# Crystals of space group R3m that contain tellurium and their formation energy and volume per atom

This table covers formation energy and volume per atom for 15 crystals of space group R3m that contain tellurium. The numbers come from calculations. They were run in MACE with MACE-MPA-0. One column is not computed: the mean atomic mass. It is taken from the formula. Some crystals in this list exist only on paper. Whether the others can all be made is not shown by these calculations.

| crystal | formation energy (eV/atom) | volume per atom (Å³) | mean atomic mass (u) |
|---|---|---|---|
| InAuTe2 | -0.248 | 35.624 | 141.7 |
| GaAuTe2 | -0.210 | 32.043 | 130.5 |
| Cd5Te4S | -0.492 | 34.632 | 110.5 |
| InCuTe2 | -0.264 | 31.166 | 108.4 |
| GaAgTe2 | -0.236 | 32.424 | 108.2 |
| Zn4PbTe4Se | -0.452 | 31.394 | 105.8 |
| Mg2ZnPbTe4 | -0.605 | 36.341 | 103.9 |
| MgCdTe2 | -0.692 | 35.655 | 98.0 |
| AlAgTe2 | -0.272 | 31.955 | 97.5 |
| Hf4TeS7 | -1.471 | 24.374 | 88.8 |
| Ge4Te3S | -0.137 | 26.673 | 88.2 |
| Sn4Te3S5 | -0.256 | 27.940 | 84.8 |
| NiCuTeSe | -0.092 | 18.075 | 82.2 |
| ZnBeTeSe | -0.581 | 23.259 | 70.2 |
| Ge4TeS3 | -0.160 | 25.467 | 64.3 |

Among these crystals, Mg2ZnPbTe4 has the largest volume per atom. NiCuTeSe has the smallest one. The mean atomic mass and the volume per atom tend to rise together. A higher mean atomic mass usually comes with a larger volume per atom. Some crystals may not follow. GaAuTe2 and Mg2ZnPbTe4 break this trend. GaAuTe2 has the higher mean atomic mass of the two, 130.5 u against 103.9 u. Yet its volume per atom is smaller: 32.043 Å³ against 36.341 Å³. Split the table into two groups. The 3 crystals that contain selenium have a mean volume per atom of 24.243 Å³. The rest average 31.191 Å³.